Lattice parameter a and shear modulus of crystals of space group P6_3/mmc

This entry gives lattice parameter a and shear modulus for 8 crystals of space group P6_3/mmc. The values come from PBE+D3(BJ) calculations in GPAW. The mean atomic mass is given for reference. It follows directly from the formula.

<table>
<tr><th>crystal</th><th>mean atomic mass (u)</th><th>a (Å)</th><th>shear modulus (GPa)</th></tr>
<tr><td>WO2</td><td>71.9</td><td>2.8237</td><td>62</td></tr>
<tr><td>RuSe2</td><td>86.3</td><td>3.4051</td><td>18</td></tr>
<tr><td>HfSe2</td><td>112.1</td><td>3.6340</td><td>19</td></tr>
<tr><td>ZrSe2</td><td>83.1</td><td>3.6570</td><td>15</td></tr>
<tr><td>InS</td><td>73.4</td><td>3.8689</td><td>17</td></tr>
<tr><td>InSe</td><td>96.9</td><td>4.0196</td><td>15</td></tr>
<tr><td>GaTe</td><td>98.7</td><td>4.0728</td><td>17</td></tr>
<tr><td>InTe</td><td>121.2</td><td>4.2956</td><td>14</td></tr>
</table>

Shear modulus and lattice parameter a tend to move in opposite directions. Where the shear modulus is higher, the lattice parameter a is mostly smaller. Compare GaTe with ZrSe2. GaTe has the higher shear modulus (17 GPa against 15 GPa), but its lattice parameter a is larger (4.0728 Å against 3.6570 Å). For InS 17 GPa, InSe 15 GPa, InTe 14 GPa, only one element differs, going down its group. Each step lowers the shear modulus.